Electron affinity, ionisation energy and minimum direct gap of films with (110) faces

For 10 films with (110) faces we calculated the electron affinity, ionisation energy and minimum direct gap with PBE0@PBE, running GPAW 26.7.0, and the results are summarised below. The crystal structures had been relaxed beforehand with PBEsol.

```
crystal        crystal structure                    film  electron affinity (eV)  ionisation energy (eV)  minimum direct gap (eV)
RbBr(110)              rock salt                   9.7 Å                   1.108                   6.808                      5.7
SiGeO4(110)               I4_1md                   8.6 Å                   4.569                  10.229                      5.7
K2PtCl6(110)               Fm-3m                   6.9 Å                   4.224                   8.495                      4.3
C(110)                   diamond         6.3 Å, H-capped                   0.573                   4.233                      3.7
SiC(110)             zinc blende         9.3 Å, H-capped                   2.466                   6.077                      3.6
Cs2PtBr6(110)              Fm-3m                   7.5 Å                   4.184                   7.649                      3.5
GaAlN2(110)               P4/mmm                  14.5 Å                   2.825                   5.493                      3.3
AlN(110)                       –  9 Å, Al at the surface                   2.873                   5.854                      3.0
AlP(110)             zinc blende                   9.7 Å                   4.253                   6.550                      2.7
SiGe(110)            zinc blende         9.8 Å, H-capped                   2.869                   5.184                      2.3
```

The ionisation energy generally follows the electron affinity: where one is larger, the other is usually higher. Not every pair fits. AlN(110) has an electron affinity of 2.873 eV and RbBr(110) one of 1.108 eV, yet the ionisation energy of AlN(110) (5.854 eV) is lower than that of RbBr(110) (6.808 eV). The highest ionisation energy belongs to SiGeO4(110) (10.229 eV), the lowest ionisation energy to C(110) (4.233 eV).